Crystals of space group I-42m, calculated band gaps

Below are the band gaps of 7 crystals of space group I-42m, as calculated using SCAN in GPAW. All structures were first relaxed at the PBE level. Unlike the other columns, the mean atomic mass is fixed by the formula and not calculated.

```
crystal,mean atomic mass (u),band gap (eV)
LaYAl2O6,37.78,4.2
KAg2SbS4,63.10,0.7
KTaAg2S4,70.50,1.5
KAg2PS4,51.76,1.6
KNbAg2S4,59.50,1.1
SrCaTi2O6,31.94,2.6
SrCaSn2O6,46.11,2.3
```

Of the crystals listed, LaYAl2O6 has the largest band gap (4.2 eV) and KAg2SbS4 the smallest (0.7 eV). A higher mean atomic mass tends to go with a smaller band gap, although not in every case.

Compare LaYAl2O6 with SrCaTi2O6: mean atomic mass 37.78 u against 31.94 u, band gap 4.2 eV against 2.6 eV. Here the higher mean atomic mass comes with a larger band gap, contrary to the tendency. The 4 crystals that contain potassium have a mean band gap of 1.2 eV, against 3.0 eV for the remainder.